## Band gap and volume per atom of crystals that contain yttrium

Below you find the band gap and volume per atom of 14 crystals that contain yttrium. None of these values were measured. They were calculated with PBE in Quantum ESPRESSO. One column is different from the others. The mean atomic mass comes from the formula, not from the calculations. Band gaps calculated with PBE are usually smaller than measured ones.

| crystal | structure | band gap (eV) | volume per atom (Å³) | mean atomic mass (u) |
|---|---|---|---|---|
| YBrO | P4/nmm | 4.618 | 22.9 | 61.6 |
| LaYO3 | P2_1/m | 4.008 | 15.1 | 55.2 |
| LaYO3 | P-3m1 | 3.616 | 15.2 | 55.2 |
| YGa2BiO6 | R3 | 2.841 | 12.1 | 53.3 |
| YInO3 | R3c | 2.553 | 14.0 | 50.3 |
| LaY7H8O8 | P4mm | 2.071 | 13.0 | 37.4 |
| Na2YAuF6 | Fm-3m | 0.788 | 19.6 | 44.6 |
| Y2ScBN4 | I4/mmm | 0.000 | 12.6 | 36.2 |
| YN | WC type | 0.000 | 14.9 | 51.5 |
| YHfTi2 | Pmm2 | 0.000 | 22.2 | 90.8 |
| YAg3B | Pm-3m | 0.000 | 18.1 | 84.7 |
| Y2GaAg | P4/mmm | 0.000 | 23.6 | 88.9 |
| YAl2Ga4AsN8 | I-4m2 | 0.000 | 12.8 | 38.0 |
| YAl8Cu4 | I4/mmm | 0.000 | 15.3 | 43.0 |

There is a tendency in the table. Crystals with a larger volume per atom generally show a higher mean atomic mass. It holds for most crystals, but not necessarily for all. The trend has exceptions, and Na2YAuF6 and LaYO3 (P2_1/m) are one example. Na2YAuF6 has a larger volume per atom than LaYO3 (P2_1/m) (19.6 Å³ versus 15.1 Å³). Still, the mean atomic mass of Na2YAuF6 is lower (44.6 u versus 55.2 u).

The table contains 3 crystals that contain nitrogen. For these, the mean volume per atom comes to 13.4 Å³. For all others it comes to 17.4 Å³. The volume per atom is largest for Y2GaAg. Its value is 23.6 Å³. The volume per atom is smallest for YGa2BiO6. Its value is 12.1 Å³.